We calculated the densities of 10 crystals that contain tellurium with PBE. The runs were done in VASP 6.6.1. The table below collects the results. We list the mean atomic mass for reference. It derives from the formula, not from the calculations. Measured volumes are usually slightly smaller than those from PBE. The calculated densities are thus slightly too low.

| crystal | structure | mean atomic mass (u) | density (g/cm³) |
|---|---|---|---|
| HfW2Te2 | P4/mmm | 160 | 11.6 |
| HfMoTe6 | P3m1 | 130 | 6.9 |
| Sn2Te | P6/mmm | 122 | 6.7 |
| SrAl2Te3 | P6_3/mmc | 87 | 5.0 |
| ZnBe2Te3 | P3m1 | 78 | 5.2 |
| Be3Cd2Te | I4/mmm | 63 | 5.1 |
| GaTeCl3 | cubic perovskite | 61 | 3.0 |
| ZnBe2Te2O | P-3m1 | 59 | 4.7 |
| Si5Te | Cmmm | 45 | 3.4 |
| BeTeS4 | I-4 | 44 | 3.0 |

In most cases, the crystals with a higher density also have a higher mean atomic mass. Compare Si5Te with GaTeCl3. The density is higher for Si5Te (3.4 g/cm³ against 3.0 g/cm³). The mean atomic mass is lower for Si5Te (45 u against 61 u). The lower density of GaTeCl3 compared with Si5Te arises from the room its atoms take up. Its volume per atom is 33.7 Å³, compared with 21.7 Å³ for Si5Te. This outweighs the heavier atoms of GaTeCl3, since density is the ratio of mass to volume.